We calculated the minimum direct gaps of 15 crystals that contain antimony with PBE0, using PySCF, and list them in the following table. The structures had been relaxed with r2SCAN before these calculations. The mean atomic mass was obtained from the formula of each crystal, not calculated.

```json
[
  {"crystal": "Al2GaInSbAsP2", "structure": "Cm", "mean atomic mass (u)": 62, "minimum direct gap (eV)": 1.26},
  {"crystal": "K2CuSb", "structure": "Cmcm", "mean atomic mass (u)": 66, "minimum direct gap (eV)": 2.62},
  {"crystal": "Al3Sb2As", "structure": "I-4m2", "mean atomic mass (u)": 67, "minimum direct gap (eV)": 2.27},
  {"crystal": "Ga4SbAsP2", "structure": "P-42m", "mean atomic mass (u)": 67, "minimum direct gap (eV)": 1.57},
  {"crystal": "Al4Sb3As", "structure": "Amm2", "mean atomic mass (u)": 69, "minimum direct gap (eV)": 1.83},
  {"crystal": "Al2BSb3", "structure": "I-4m2", "mean atomic mass (u)": 72, "minimum direct gap (eV)": 1.49},
  {"crystal": "Al2GaSb3", "structure": "I-4m2", "mean atomic mass (u)": 81, "minimum direct gap (eV)": 1.90},
  {"crystal": "AlIn3Sb2P2", "structure": "Amm2", "mean atomic mass (u)": 85, "minimum direct gap (eV)": 1.31},
  {"crystal": "In4SbAsP2", "structure": "P-42m", "mean atomic mass (u)": 90, "minimum direct gap (eV)": 0.95},
  {"crystal": "AlGaInSb3", "structure": "P3m1", "mean atomic mass (u)": 96, "minimum direct gap (eV)": 1.03},
  {"crystal": "InAlSb2", "structure": "P3m1", "mean atomic mass (u)": 96, "minimum direct gap (eV)": 1.59},
  {"crystal": "AlGaIn2Sb4", "structure": "P-4m2", "mean atomic mass (u)": 102, "minimum direct gap (eV)": 1.35},
  {"crystal": "InSb", "structure": "zinc blende", "mean atomic mass (u)": 118, "minimum direct gap (eV)": 0.72},
  {"crystal": "CsSbI4", "structure": "Cmmm", "mean atomic mass (u)": 127, "minimum direct gap (eV)": 2.73},
  {"crystal": "YPtSb", "structure": "half-Heusler", "mean atomic mass (u)": 135, "minimum direct gap (eV)": 1.43}
]
```

InSb sits at the bottom of the minimum direct gap range with 0.72 eV, and CsSbI4 at the top with 2.73 eV. Knowing the mean atomic mass of a crystal here says little about its minimum direct gap.